# Density of states near the Fermi level and work function for films that contain nickel

We calculated density of states near the Fermi level and work function for 10 films that contain nickel. The method was LDA. The program was SIESTA. The results are listed below. The input structures had been relaxed with PBE.

```
crystal,crystal structure,film,DOS within 0.2 eV of the Fermi level (states/eV per atom),work function (eV)
NiCuIrRu(110),Pmm2,8.7 Å,1.2,5.409
NiRu3(110),Cmc2_1,9.0 Å,1.5,4.815
AlNi(110),CsCl type,22.5 Å,0.5,4.809
NiPtGe2(010),P2_1/m,7.3 Å,0.5,4.779
NbNi3(100),Pmmn,6.4 Å,0.5,4.779
MnAlNi(11-20),P6_3/mmc,8.3 Å,0.9,4.762
CoNi2Cu(110),P4mm,7.1 Å,1.5,4.707
NiSb2(100),Pnnm,5.2 Å,0.8,4.630
Ni3Bi4(001),C2/m,5.5 Å,0.6,4.125
ZrAlNi(10-10),P-62m,11.9 Å,0.7,3.492
```

Knowing the density of states near the Fermi level of a crystal here says little about its work function. The work function ranges from 3.492 eV for ZrAlNi(10-10) to 5.409 eV for NiCuIrRu(110).